Crystals that contain molybdenum: volume per atom and Fermi velocity

This table holds calculated volume per atom and Fermi velocity for 12 crystals that contain molybdenum. The method is LAK, and the program is VASP 6.6.1.

<table>
<tr><th>crystal</th><th>volume per atom (Å³)</th><th>mean Fermi velocity (×10⁵ m/s)</th></tr>
<tr><td>TiMoSi (half-Heusler)</td><td>18.315</td><td>2.1</td></tr>
<tr><td>TiMo (Cmmm)</td><td>16.651</td><td>4.3</td></tr>
<tr><td>TiMo3 (Immm)</td><td>16.355</td><td>4.7</td></tr>
<tr><td>VMo3 (Immm)</td><td>15.674</td><td>6.7</td></tr>
<tr><td>Ti2CuMo (Heusler)</td><td>15.616</td><td>3.5</td></tr>
<tr><td>VAlMo (I4mm)</td><td>15.142</td><td>3.1</td></tr>
<tr><td>TiCo2Mo (Cmmm)</td><td>13.305</td><td>3.4</td></tr>
<tr><td>ZrMoN2 (P-6m2)</td><td>11.311</td><td>2.4</td></tr>
<tr><td>HfMoN2 (P-6m2)</td><td>11.200</td><td>2.0</td></tr>
<tr><td>TiMoC2 (R-3m)</td><td>10.416</td><td>5.3</td></tr>
<tr><td>MoN (WC type)</td><td>10.393</td><td>6.1</td></tr>
<tr><td>MoB2 (P6/mmm)</td><td>8.929</td><td>6.6</td></tr>
</table>

Fermi velocity ranges from 2.0 ×10⁵ m/s for HfMoN2 to 6.7 ×10⁵ m/s for VMo3. Here volume per atom says little about Fermi velocity. Volume per atom barely separates VMo3 from Ti2CuMo (15.674 Å³, 15.616 Å³). Fermi velocity does: 6.7 ×10⁵ m/s against 3.5 ×10⁵ m/s.